# Calculated electron affinity, ionisation energy and mean nearest-neighbour distance for films that contain nitrogen

For 16 films that contain nitrogen, the electron affinity, ionisation energy and mean nearest-neighbour distance were calculated with PBE in CP2K and are given in the table.

```
crystal        crystal structure                     film  electron affinity (eV)  ionisation energy (eV)  mean nearest-neighbour distance (Å)
ScInN2(010)                    –   9 Å, Sc at the surface                    2.78                     4.1                               2.2447
Al6AsP4N(100)                  –    8 Å, N at the surface                    3.88                     5.3                               2.2040
In2PN(11-20)                P3m1                    3.9 Å                    3.88                     5.4                               2.1920
InN(10-10)              wurtzite                    9.2 Å                    4.83                     5.2                               2.1295
Al2GaP2N(100)              I-4m2                    5.5 Å                    4.66                     4.9                               2.1172
Al2PN(11-20)                P3m1                    6.9 Å                    3.92                     5.5                               1.9697
TaNO(001)                 P2_1/c                   10.1 Å                    5.08                     7.0                               1.9597
SrSiN2(010)               P2_1/c                   10.9 Å                    1.41                     3.5                               1.9244
NbNO(100)                 I4_1md                    7.8 Å                    5.01                     6.5                               1.9236
Sc2Al5N7(110)                  –  11 Å, Sc at the surface                    1.72                     3.4                               1.9095
BaSiN2(001)                 Cmce                    3.8 Å                    1.33                     2.6                               1.9002
AlN(10-10)              wurtzite                   16.3 Å                    2.93                     5.7                               1.8631
AlBPN(11-20)                P3m1                    6.3 Å                    3.41                     5.4                               1.7021
Si2GeN4(010)              P2_1/m                    5.9 Å                    4.77                     6.2                               1.6978
Si3N4(0001)               P6_3/m                    4.4 Å                    4.67                     6.0                               1.6742
AlBN2(11-20)                P3m1                    8.6 Å                    2.40                     5.2                               1.5981
```

A mean nearest-neighbour distance of 2.2447 Å is calculated for ScInN2(010), the largest value in the table. The smallest, 1.5981 Å, belongs to AlBN2(11-20). No systematic connection between the mean nearest-neighbour distance and the ionisation energy can be made out from the values listed. The mean nearest-neighbour distance of SrSiN2(010) (1.9244 Å) is close to that of NbNO(100) (1.9236 Å), while the ionisation energy differs markedly: 3.5 eV against 6.5 eV.